Values of substitution energy and change in volume per atom across chlorine-doped crystals

The table lists the substitution energy and change in volume per atom of 13 chlorine-doped crystals, calculated with PET-MAD-S 1.6 in UPET 0.3.1.

```
crystal,crystal structure,defect,substitution energy (eV),change in volume (%)
Nb2WCN2,P3m1,"Cl-doped, cell of 24 atoms",3.8,2.977
HfTi2N3,P-3m1,"Cl-doped, cell of 24 atoms",3.6,4.852
Ni3Sn2S2,R-3m,"Cl-doped, cell of 28 atoms",0.7,0.779
WMoN2,P3m1,"Cl-doped, cell of 32 atoms",3.3,3.410
CdTe,wurtzite,"Cl-doped, cell of 36 atoms",-0.3,-0.435
TaNbCN,R3m,"Cl-doped, cell of 28 atoms",2.7,3.203
PdTe,NiAs type,"Cl-doped, cell of 32 atoms",-0.1,-0.456
Cd7HgTe2Se6,Amm2,"Cl-doped, cell of 32 atoms",-0.2,0.432
LiInSe2,I4_1/amd,"Cl-doped, cell of 32 atoms",-1.2,-0.130
Ti4TaAl2C3,R3m,"Cl-doped, cell of 40 atoms",1.5,1.270
CuPN2,I-42d,"Cl-doped, cell of 32 atoms",3.1,5.924
PbSe,rock salt,"Cl-doped, cell of 32 atoms",-0.3,0.338
ReMoTe2S2,Imm2,"Cl-doped, cell of 24 atoms",0.5,-0.119
```

Cl-doped CuPN2 has the largest change in volume per atom in the table at 5.924 %, while Cl-doped PdTe has the smallest at -0.456 %. In most cases, the change in volume per atom is larger where the substitution energy is higher. The trend does not hold for Cl-doped Nb2WCN2 and Cl-doped CuPN2. Although the substitution energy of Cl-doped Nb2WCN2 is higher (3.8 eV versus 3.1 eV), its change in volume per atom, 2.977 %, is smaller than that of Cl-doped CuPN2, 5.924 %. Likewise, Cl-doped PdTe combines a higher substitution energy than Cl-doped PbSe (-0.1 eV vs. -0.3 eV) with a smaller change in volume per atom (-0.456 % vs. 0.338 %). Only neutral defects are treated, with energies computed for exchange of atoms with the pure elements.